Density and volume per atom of selected crystals that contain antimony

For 11 crystals that contain antimony I calculated density and volume per atom with LDA. The runs were done in CP2K, and the results are in the table. The average atomic mass column is taken from the chemical formula, not computed.

```
crystal        structure  density (g/cm³)  volume per atom (Å³)  mean atomic mass (u)
AlGa3SbPN2            Cm            5.088                  17.0                  52.1
Al3B5Sb8              Pm            5.568                  20.7                  69.3
SbP                 P2_1            5.443                  23.3                  76.4
Sc2SbAsTe2Se4         Pm            5.777                  24.7                  85.8
ScSbTeSe2            R3m            5.848                  25.7                  90.5
Sb5AsTe3Se3         P3m1            6.504                  27.7                 108.6
GaIn2Sb3            Imm2            5.809                  31.7                 110.8
Ge2BiSbTe4Se          Cm            6.644                  29.6                 118.4
BiSb3Te3Se3          R3m            6.870                  28.9                 119.4
BiSbTe4            P-6m2            7.438                  31.3                 140.2
BiSb                 R3m            8.569                  32.0                 165.4
```

Volume per atom ranges from 17.0 Å³ for AlGa3SbPN2 to 32.0 Å³ for BiSb. As a rule, volume per atom and mean atomic mass go up together here: a larger volume per atom mostly comes with a higher mean atomic mass. Compare GaIn2Sb3 with BiSb3Te3Se3: volume per atom 31.7 Å³ against 28.9 Å³, so GaIn2Sb3 has the larger volume per atom. Its mean atomic mass, 110.8 u, is still lower than the 119.4 u of BiSb3Te3Se3. With volume per atom at 31.7 Å³ and 32.0 Å³, GaIn2Sb3 and BiSb are almost equal there, yet their mean atomic mass differs: 110.8 u against 165.4 u. 4 of the crystals contain bismuth. Their mean volume per atom is 30.4 Å³, compared with 24.4 Å³ for the rest.